### Computed densities of states near the Fermi level of selected crystals that contain germanium

The table lists the densities of states near the Fermi level of 10 crystals that contain germanium, calculated with PBEsol in FLEUR MaX-R8.1. All structures had been relaxed with PBE prior to the calculations. Unlike the other columns, the mean atomic mass follows directly from the formula.

```
crystal       structure  DOS within 0.2 eV of the Fermi level (states/eV per atom)  mean atomic mass (u)
InGeB4             Pmmm                                                        0.3                    38
Ni4Si3Ge             Pm                                                        0.3                    49
Co3NiGe4             R3                                                        0.5                    66
Pd2SiGe          Pmn2_1                                                        0.3                    78
Ge2Sn3C           I-4m2                                                        0.2                    86
Co2PdPtGe4           Pm                                                        0.3                    89
NiPd2IrGe2        P-4m2                                                        0.4                   102
Ta3SiGe4          P-43m                                                        0.7                   108
NiPt4Ge5           P3m1                                                        0.5                   120
TaGe        zinc blende                                                        0.9                   127
```

Where the density of states near the Fermi level is higher, the mean atomic mass is usually higher too. Co3NiGe4 has a higher density of states near the Fermi level than Co2PdPtGe4 (0.5 states/eV per atom against 0.3 states/eV per atom). Its mean atomic mass is nevertheless lower: 66 u against 89 u. Likewise, InGeB4 has a higher density of states near the Fermi level than Ge2Sn3C (0.3 states/eV per atom, 0.2 states/eV per atom), and still its mean atomic mass of 38 u is lower than the 86 u found for Ge2Sn3C.